### Net spin moment per atom and surface energy of films that contain selenium

For 14 films that contain selenium I computed the net spin moment per atom and surface energy using PBEsol as implemented in GPAW. The values are collected below.

```
crystal          crystal structure    film  net moment per atom (μB)  surface energy (J/m²)
FeSe(11-20)              NiAs type   7.4 Å                      0.52                  1.396
Co3Se4(001)                   C2/m  15.8 Å                      0.11                  1.302
Fe2TeSe(11-20)               P-6m2   5.8 Å                      0.82                  0.854
NaCrSe2(11-20)                R-3m   5.6 Å                      0.75                  0.769
CrFeTeSe(11-20)               P3m1   7.7 Å                      1.16                  0.750
HfVSe4(001)                 P2_1/c  11.9 Å                      0.17                  0.671
MnSe2(001)                    Pa-3   5.8 Å                      1.00                  0.613
VCrSe2(10-10)                P-3m1   6.3 Å                      0.94                  0.571
TiCrSe2(11-20)               P-3m1   3.6 Å                      0.93                  0.511
MnSe(001)                rock salt  13.1 Å                      2.17                  0.425
CrCdSe2(11-20)                 R3m   6.2 Å                      1.00                  0.425
MnCdTeSe(11-20)                R3m   8.7 Å                      1.25                  0.299
CrAgTeSe(11-20)                R3m   6.5 Å                      0.75                  0.299
MnHgTeSe(11-20)               P3m1   8.8 Å                      1.25                  0.253
```

There is a tendency for the surface energy to be lower in crystals whose net spin moment per atom is larger, but it does not hold for every pair. CrFeTeSe(11-20) does not fit this: its net spin moment per atom is larger than that of CrAgTeSe(11-20) (1.16 μB against 0.75 μB), yet its surface energy is higher (0.750 J/m² against 0.299 J/m²). I get a mean net spin moment per atom of 1.42 μB for the 4 crystals that contain manganese and 0.71 μB for the remaining ones. MnSe(001) has the largest net spin moment per atom in the table, 2.17 μB, and Co3Se4(001) the smallest, 0.11 μB.